The table below lists the minimum direct gaps of 8 crystals of four elements, calculated at the HSE03 level with the unnamed code. Before these calculations, all structures had been relaxed using PBEsol. The mean atomic mass column comes from the formula alone and involves no calculation.

| crystal | structure | mean atomic mass (u) | minimum direct gap (eV) |
|---|---|---|---|
| La2LuAlO6 | Pm | 57.6 | 4.7 |
| GaCuW2O8 | P2 | 52.4 | 1.3 |
| K2TaNbO6 | Pm | 44.8 | 3.4 |
| NaCuH2Se2 | C2 | 41.1 | 3.2 |
| BaCaTi2O6 | I-42m | 36.9 | 3.3 |
| Sc3AlInN5 | Cm | 34.7 | 2.3 |
| NaCuH2S2 | C2 | 25.4 | 3.9 |
| NaCuH2O2 | C2 | 20.1 | 4.1 |

Of the crystals listed, La2LuAlO6 has the largest minimum direct gap (4.7 eV) and GaCuW2O8 the smallest (1.3 eV). The mean atomic mass shows no clear dependence on the minimum direct gap in these results. Down one group of the periodic table, the minimum direct gap drops step by step: NaCuH2O2 4.1 eV, NaCuH2S2 3.9 eV, NaCuH2Se2 3.2 eV.